This table holds distance to the site's neighbours and change in volume per atom of 11 point defects in crystals that contain silicon, all worked out by calculation in GPAW with PBE.

```json
[
  {"crystal": "SiC", "crystal structure": "P6_3mc", "defect": "16.7% P", "mean distance to neighbours (Å)": 1.8603, "change in volume (%)": -1.100},
  {"crystal": "SiGe7", "crystal structure": "P-43m", "defect": "Al-doped, cell of 32 atoms", "mean distance to neighbours (Å)": 2.4901, "change in volume (%)": 0.553},
  {"crystal": "Si3Sb4", "crystal structure": "I-43d", "defect": "16.7% Ga", "mean distance to neighbours (Å)": 2.7217, "change in volume (%)": 1.161},
  {"crystal": "Ti2Si3Ge", "crystal structure": "C2", "defect": "16.7% As", "mean distance to neighbours (Å)": 2.7521, "change in volume (%)": 1.442},
  {"crystal": "SrHg2Si2", "crystal structure": "Imm2", "defect": "7.14% Al, −1.2% biaxial strain in the (001) plane", "mean distance to neighbours (Å)": 2.6370, "change in volume (%)": 0.663},
  {"crystal": "Si4GeC3", "crystal structure": "P-43m", "defect": "B-doped, cell of 32 atoms", "mean distance to neighbours (Å)": 2.0730, "change in volume (%)": 0.839},
  {"crystal": "ZrCuSiAs", "crystal structure": "P4/nmm", "defect": "Hf-doped, cell of 32 atoms", "mean distance to neighbours (Å)": 2.7864, "change in volume (%)": -0.118},
  {"crystal": "TaSi3Ge2C2", "crystal structure": "Pm", "defect": "25% B", "mean distance to neighbours (Å)": 1.9523, "change in volume (%)": 7.056},
  {"crystal": "SiGe5", "crystal structure": "I-4m2", "defect": "Al-doped, cell of 30 atoms", "mean distance to neighbours (Å)": 2.4968, "change in volume (%)": 0.786},
  {"crystal": "SiGe", "crystal structure": "P-3m1", "defect": "P-doped, cell of 48 atoms", "mean distance to neighbours (Å)": 2.3750, "change in volume (%)": -0.488},
  {"crystal": "Si3Ge", "crystal structure": "R3m", "defect": "B-doped, +4.5% biaxial strain in the (0001) plane, cell of 28 atoms", "mean distance to neighbours (Å)": 2.1825, "change in volume (%)": -1.625}
]
```

The distance to the site's neighbours and the change in volume per atom appear unrelated across this table. Of the crystals listed, Hf-doped ZrCuSiAs has the largest distance to the site's neighbours (2.7864 Å). The smallest belongs to SiC with 16.7% P (1.8603 Å).